Table of mean nearest-neighbour distance, shear modulus and bulk modulus, crystals with the fluorite structure

Scope: 6 crystals with the fluorite structure. Quantities: mean nearest-neighbour distance, shear modulus and bulk modulus. All were calculated with PBE+D3(BJ) in VASP.

```
crystal  mean nearest-neighbour distance (Å)  shear modulus (GPa)  bulk modulus (GPa)
BaCl2                                 3.1727                   12                31.6
SrH2                                  2.5152                   26                37.3
LaH2                                  2.4228                   33                65.7
CaH2                                  2.3192                   34                46.8
LuH2                                  2.1520                   64                97.1
WO2                                   2.1317                   47               309.7
```

The mean nearest-neighbour distance of BaCl2 is the largest in the set (3.1727 Å). The mean nearest-neighbour distance of WO2 is the smallest (2.1317 Å). The trend is negative. Crystals whose mean nearest-neighbour distance is larger usually show a lower shear modulus. The trend fails for LuH2 and WO2. Of the two, LuH2 has the larger mean nearest-neighbour distance, at 2.1520 Å against 2.1317 Å. Yet its shear modulus of 64 GPa is higher than the 47 GPa of WO2.